# Calculated lattice parameter a, elastic constant C44 and shear modulus for crystals with the antifluorite structure

Each row is one of 9 crystals with the antifluorite structure. The columns give lattice parameter a, elastic constant C44 and shear modulus. Every value was calculated with PBE, using SIESTA.

| crystal | a (Å) | C44 (GPa) | shear modulus (GPa) |
|---|---|---|---|
| Zn2Pt | 5.97 | 22 | 17.51 |
| Co2P | 5.17 | 84 | 105.02 |
| In2Pt | 6.50 | 26 | 24.64 |
| Na2O | 5.63 | 23 | 29.70 |
| Li2O | 4.67 | 50 | 64.14 |
| K2O | 6.44 | 10 | 15.33 |
| Mg2Sn | 6.82 | 31 | 28.14 |
| In2Au | 6.69 | 17 | 16.68 |
| Mg2Si | 6.39 | 47 | 46.49 |

The elastic constant C44 spans from 10 GPa for K2O to 84 GPa for Co2P. Sorting by elastic constant C44 roughly sorts by shear modulus too. The crystals with a higher elastic constant C44 mostly show a higher shear modulus. In2Pt goes against this trend. Its elastic constant C44 is higher than that of Na2O, 26 GPa against 23 GPa. Yet its shear modulus is lower, 24.64 GPa against 29.70 GPa. Along Li2O 50 GPa, Na2O 23 GPa, K2O 10 GPa, one element moves down a group. The elastic constant C44 goes down without a break.